What follows are calculated mean nearest-neighbour distance and elastic constant C33 for 8 crystals that contain phosphorus. I did the calculations in CP2K 2026.2 at the LDA level.

```
crystal           mean nearest-neighbour distance (Å)  C33 (GPa)
BPO4 (I-4)                                       1.47        174
Zn2HgBiP (P4mm)                                  2.61         42
Al5As2P3 (I-4m2)                                 2.37        124
AlBP2 (R3m)                                      2.06        291
AlGa2SbP2 (P3m1)                                 2.38        154
In2PBr (R3m)                                     2.67         33
BPS4 (I-4)                                       1.94         80
Ga2PBr (R3m)                                     2.46         36
```

The mean nearest-neighbour distance ranges from 1.47 Å for BPO4 up to 2.67 Å for In2PBr. As far as I can see, elastic constant C33 tends to drop as mean nearest-neighbour distance rises in this set. AlGa2SbP2 and BPS4 don't fit the trend. Although AlGa2SbP2 has the larger mean nearest-neighbour distance (2.38 Å versus 1.94 Å), its elastic constant C33 is higher: 154 GPa against 80 GPa.